**Computed elastic constant C11, formation energy and elastic constant C44 for crystals of four elements**

For 8 crystals of four elements, the table gives the elastic constant C11, formation energy and elastic constant C44. These are calculated values, obtained with SevenNet-0+D3(BJ) in SevenNet 0.13.0. Unlike the other columns, the mean atomic mass is taken from the formula rather than calculated.

```
crystal	C11 (GPa)	formation energy (eV/atom)	mean atomic mass (u)	C44 (GPa)
Hg3PIO4 (P2_13)	42	-1.16	91.52	5.1
Ga4Te2SeS (P3m1)	55	-0.44	80.64	7.5
SrLi3AlTe4 (P-43m)	44	-0.75	71.76	8.6
GaInBi2O6 (P-6m2)	173	-1.51	69.85	60.8
Ga4TeSeS2 (R3m)	55	-0.54	68.70	6.9
RbKSn2O3 (R-3m)	68	-1.54	58.57	9.4
La2LuAlO6 (R-3)	269	-3.53	57.58	46.8
ScAlGa2O6 (R3)	349	-2.65	30.74	78.5
```

There is a tendency for the elastic constant C44 and the elastic constant C11 to rise together, so a higher elastic constant C44 usually comes with a higher elastic constant C11. Compare SrLi3AlTe4 and Ga4TeSeS2. The elastic constant C44 is higher for SrLi3AlTe4 (8.6 GPa against 6.9 GPa), but the elastic constant C11 of SrLi3AlTe4 is lower (44 GPa against 55 GPa), contrary to the trend.

Not every crystal here is known to be makeable. Calculations like these cannot show that, and some of the crystals exist only on paper.